**A look at crystals that contain iodine through their band gap, mean nearest-neighbour distance and density**

None of the numbers in this table were measured. They are the band gap, mean nearest-neighbour distance and density of 7 crystals that contain iodine, computed with PBE in VASP. Only the mean atomic mass does not come from the calculations, since it is determined by the formula.

| crystal | structure | band gap (eV) | mean nearest-neighbour distance (Å) | mean atomic mass (u) | density (g/cm³) |
|---|---|---|---|---|---|
| Rb2PtI6 | Fm-3m | 0.51 | 3.01 | 125 | 4.865 |
| MnSbSe2I | C2/m | 0.51 | 2.70 | 92 | 5.477 |
| ZnCdIN | R3m | 0.00 | 2.48 | 80 | 6.658 |
| KLiICl | R3m | 3.68 | 2.98 | 52 | 2.867 |
| Na2ICl | P4/mmm | 4.03 | 3.07 | 52 | 2.944 |
| NaLiICl | P4/mmm | 4.18 | 2.89 | 48 | 3.063 |
| Li2ICl | P4/mmm | 4.63 | 2.80 | 44 | 3.225 |

Crystals with a larger mean nearest-neighbour distance tend to have a lower density. The tendency does not hold everywhere. Compared with NaLiICl, Rb2PtI6 has a larger mean nearest-neighbour distance (3.01 Å against 2.89 Å) but a higher density (4.865 g/cm³ against 3.063 g/cm³). Of all the crystals in the table, Na2ICl has the largest mean nearest-neighbour distance, at 3.07 Å, and ZnCdIN has the smallest, at 2.48 Å.

It is known that PBE gives slightly too large volumes, and hence slightly too low densities. Calculations of this kind do not show whether all of these crystals can actually be made, and some of them exist only on paper.